I used CP2K 2026.2 with PBE to calculate the maximum atomic spin moment and gap between filled and empty levels of 9 point defects in crystals that contain boron, and the table lists the results. The crystal structures were relaxed beforehand with a different method, r2SCAN.

| crystal | crystal structure | defect | max. spin moment of an atom (μB) | gap between filled and empty levels (eV) |
|---|---|---|---|---|
| B3BiO6 | C2 | Sn-doped, cell of 40 atoms | 0.622 | 0.994 |
| FeBO3 | R-3c | O interstitial, cell of 41 atoms | 4.087 | 0.876 |
| B2PN | P3m1 | P vacancy, cell of 35 atoms | 0.837 | 0.831 |
| AlBO3 | R-3c | Sn-doped, cell of 40 atoms | 0.805 | 0.589 |
| B6PN5 | R3 | B-on-P antisite, cell of 48 atoms | 0.827 | 0.419 |
| SrSnB2O6 | R-3 | Bi-doped, cell of 40 atoms | 0.296 | 0.233 |
| Al3B5N8 | Cm | Ge-doped, cell of 32 atoms | 0.477 | 0.036 |
| InBO3 | R-3c | In vacancy, cell of 39 atoms | 0.328 | 0.000 |
| AlBN2 | R3m | N vacancy (site 1 of 4), cell of 31 atoms | 0.405 | 0.000 |

The O interstitial in FeBO3 has the largest maximum atomic spin moment in the table, at 4.087 μB, while Bi-doped SrSnB2O6 has the smallest, at 0.296 μB. Where one crystal has a larger gap between filled and empty levels than another, its maximum atomic spin moment is in most cases larger too. Compared with the P vacancy in B2PN, Sn-doped B3BiO6 has a larger gap between filled and empty levels, 0.994 eV against 0.831 eV. Its maximum atomic spin moment, however, is smaller: 0.622 μB for Sn-doped B3BiO6 and 0.837 μB for the P vacancy in B2PN.